None of the numbers in this table were measured. They are the electron affinity and minimum direct gap of 11 films with (10-10) faces, computed with PBE in Quantum ESPRESSO.

```
crystal            crystal structure                     film  electron affinity (eV)  minimum direct gap (eV)
VGaC2(10-10)                  P6_3mc                    8.6 Å                   3.635                    0.204
HgS(10-10)                  wurtzite                   14.7 Å                   5.283                    0.287
AlGa2In3N6(10-10)               P31m                    5.1 Å                   4.602                    0.594
ZnO(10-10)                  wurtzite                    8.5 Å                   4.781                    1.054
MgZnO2(10-10)                   R-3m                    5.3 Å                   3.771                    1.083
ZnSe(10-10)                 wurtzite                   14.0 Å                   4.137                    1.537
SiGe3(10-10)                  P6_3mc          3.5 Å, H-capped                   3.298                    1.643
Zn4SeS3(10-10)                     –  13 Å, Se at the surface                   3.829                    1.730
AlN(10-10)                  P6_3/mmc                    8.6 Å                   3.012                    1.762
BN(10-10)                   wurtzite                   15.5 Å                   2.586                    4.659
Na2LiF3(10-10)                 P-3m1                    8.2 Å                   1.677                    5.186
```

The minimum direct gap and the electron affinity are broadly linked in an inverse way, in that crystals with a larger minimum direct gap mostly show a smaller electron affinity. One exception is ZnO(10-10). Its minimum direct gap of 1.054 eV is larger than the 0.204 eV of VGaC2(10-10), but its electron affinity, at 4.781 eV, is larger than that of VGaC2(10-10), at 3.635 eV. No crystal here exceeds HgS(10-10) in electron affinity, which reaches 5.283 eV, and none falls below Na2LiF3(10-10), at 1.677 eV.